Computed mean nearest-neighbour distance and minimum direct gap across sheets that contain arsenic

We calculate mean nearest-neighbour distance and minimum direct gap for 12 sheets that contain arsenic with LDA, using CP2K 2026.2, and list them below.

| crystal | form | mean nearest-neighbour distance (Å) | minimum direct gap (eV) |
|---|---|---|---|
| ZrAsBr | single layer | 2.65 | 1.79 |
| MoAsF | single layer | 2.28 | 1.58 |
| ScAsTeSe2 | single layer | 2.69 | 1.26 |
| Bi2As2Te5Se | single layer | 2.80 | 0.94 |
| As2Te2S | 3 layers | 2.73 | 0.85 |
| TiAsI | single layer | 2.59 | 0.83 |
| MoAsBr | single layer | 2.56 | 0.70 |
| AsP | single layer | 2.28 | 0.64 |
| SbAsTe2Se | single layer | 2.82 | 0.56 |
| Sb2As2Te3Se3 | single layer | 2.61 | 0.46 |
| Cd2AsI | single layer | 2.65 | 0.30 |
| Ga3As2N | single layer | 2.00 | 0.19 |

Knowing the mean nearest-neighbour distance of a crystal here says little about its minimum direct gap. At the top in minimum direct gap stands ZrAsBr with 1.79 eV, at the bottom Ga3As2N with 0.19 eV.